Band gaps for crystals of two elements

Calculated values of band gaps follow for 8 crystals of two elements. Method: PBE+rVV10L. Program: VASP. Geometries come from an earlier relaxation with r2SCAN+D3(BJ). Mean atomic mass is taken from the formula rather than calculated.

| crystal | band gap (eV) | mean atomic mass (u) |
|---|---|---|
| NbF5 (I4/m) | 4.442 | 31 |
| AlCl3 (C2/m) | 5.151 | 33 |
| NbCl5 (I4/m) | 1.683 | 45 |
| In2S3 (R-3m) | 0.650 | 65 |
| HfS2 (CdI2 type) | 1.022 | 81 |
| NbBr5 (I4/m) | 1.049 | 82 |
| WS2 (R3m) | 1.027 | 83 |
| In2Te3 (R-3m) | 0.000 | 122 |

The smallest band gap is that of In2Te3, 0.000 eV. The largest is that of AlCl3, 5.151 eV. Broadly, as the mean atomic mass rises here, the band gap falls.

NbBr5 goes against this. Its mean atomic mass is higher than that of In2S3 (82 u against 65 u), yet its band gap is larger (1.049 eV against 0.650 eV). NbF5 4.442 eV, NbCl5 1.683 eV, NbBr5 1.049 eV: with one element going down the group, the band gap decreases each time.